Results for crystals that contain oxygen: elastic constant C11 and maximum zone-centre phonon frequency without LO shift

MACE was used to calculate elastic constant C11 and maximum zone-centre phonon frequency without LO shift at the MACE-MPA-0 level for 12 crystals that contain oxygen, and the table reports the values obtained.

| crystal | C11 (GPa) | max. phonon at Γ, no LO shift (cm⁻¹) |
|---|---|---|
| Mg3Zn2HgO6 (P3m1) | 159.71 | 555.10 |
| LiTiO3 (P4mm) | 233.05 | 582.50 |
| Sr3HfRuO7 (I4mm) | 240.66 | 648.53 |
| Ba2ZrGeO6 (P4/mmm) | 252.12 | 667.78 |
| SrCaRu2O6 (P4/mmm) | 228.98 | 678.97 |
| YAl2Ga5O12 (R3) | 328.95 | 687.52 |
| ZnGa2GeO6 (P-6m2) | 212.45 | 712.75 |
| LiTaO3 (R-3) | 205.61 | 785.60 |
| SiGe6O8 (F-43m) | 66.61 | 806.39 |
| ZrTi2Pb3O9 (P4mm) | 164.97 | 884.15 |
| HfNbSi2O8 (I-4m2) | 346.07 | 955.55 |
| LaCo2BO6 (R32) | 163.03 | 1004.56 |

Sorting the entries by maximum zone-centre phonon frequency without LO shift does not produce any recognizable order in elastic constant C11. Maximum zone-centre phonon frequency without LO shift ranges from 555.10 cm⁻¹ for Mg3Zn2HgO6 to 1004.56 cm⁻¹ for LaCo2BO6.

These results do not establish that all listed crystals can be made, and some of them exist only on paper.